## Computed formation energy and Debye temperature for crystals that contain nitrogen

We calculate the formation energy and Debye temperature of 11 crystals that contain nitrogen with PET-OMat-S, using UPET 0.3.1, and collect the values in the table below.

| crystal | structure | formation energy (eV/atom) | elastic Debye temperature (K) |
|---|---|---|---|
| Ga3InN4 | P3m1 | -0.3240 | 528.99 |
| TaNbN2 | Pbcm | -1.0910 | 586.48 |
| Hf5SnN6 | C2/m | -1.2981 | 390.96 |
| Ta3Nb3C2N4 | Pmm2 | -0.9094 | 616.00 |
| NbCrN2 | Fd-3m | -0.6862 | 606.23 |
| HfTi3N2 | Amm2 | -1.3236 | 539.75 |
| Y2Sc2AlInN6 | Cm | -1.2956 | 619.47 |
| HfTiN | Pm | -1.3066 | 481.83 |
| Al2PN | Cm | -0.8435 | 659.77 |
| Ti3CN2 | Cmcm | -1.5080 | 907.49 |
| YInN2 | P-3m1 | -0.7659 | 504.25 |

Sorting by formation energy leaves the Debye temperature without a recognizable pattern.